We calculated the density of states near the Fermi level and density of 9 crystals of space group R3m with LDA, using CP2K. The results are listed below. The column for mean atomic mass comes from the formula, not from the calculations.

| crystal | DOS within 0.2 eV of the Fermi level (states/eV per atom) | density (g/cm³) | mean atomic mass (u) |
|---|---|---|---|
| VGaGe2 | 0.7 | 6.937 | 66.48 |
| Ni2TeS | 0.6 | 7.088 | 69.26 |
| NiSe | 0.5 | 7.666 | 68.83 |
| CdSiSb2 | 0.3 | 5.340 | 96.00 |
| GaSbTe3 | 0.3 | 6.719 | 114.86 |
| Hg2BiBr | 0.2 | 8.133 | 172.52 |
| Hg2SbBr | 0.2 | 7.436 | 150.71 |
| Hg2AsBr | 0.1 | 7.651 | 139.00 |
| Hg2PBr | 0.1 | 7.553 | 128.01 |

The mean atomic mass and the density of states near the Fermi level tend to move in opposite directions: a higher mean atomic mass usually comes with a lower density of states near the Fermi level. Hg2BiBr and Hg2AsBr go against this tendency. Hg2BiBr has the higher mean atomic mass (172.52 u against 139.00 u), yet its density of states near the Fermi level is higher: 0.2 states/eV per atom against 0.1 states/eV per atom. The 4 crystals that contain bromine have a mean density of states near the Fermi level of 0.2 states/eV per atom, the others a mean of 0.5 states/eV per atom.